Sheets that contain germanium: interlayer binding energy and band gap

For each of 9 sheets that contain germanium, the table shows the interlayer binding energy and band gap. These figures were computed with rev-vdW-DF2, using Quantum ESPRESSO 7.5.

| crystal | form | binding energy of the two layers (J/m²) | band gap (eV) |
|---|---|---|---|
| GeIBr | turned 180°, I over Ge | 0.210 | 1.877 |
| GeC | turned 180°, C over C | 0.198 | 1.658 |
| GeSe | parallel, Ge over Se | 0.153 | 1.558 |
| GeBi2Te4 | turned 180°, Te over a deeper Te | 0.298 | 0.708 |
| Ge2Sb2S5 | parallel, S over Sb | 0.280 | 0.554 |
| GeBiSbS4 | parallel, S over S | 0.197 | 0.000 |
| GeSb2S4 | parallel, S over a deeper S | 0.317 | 0.000 |
| Sc2GeTe2Se2 | turned 180°, Se over Te | 0.192 | 0.000 |
| GeSb2Se4 | parallel, Se over a deeper Se | 0.327 | 0.000 |

Crystals that contain antimony, 4 in all, average 0.139 eV in band gap, against 1.160 eV for the rest. Between the band gap and the interlayer binding energy, this table shows no clear connection.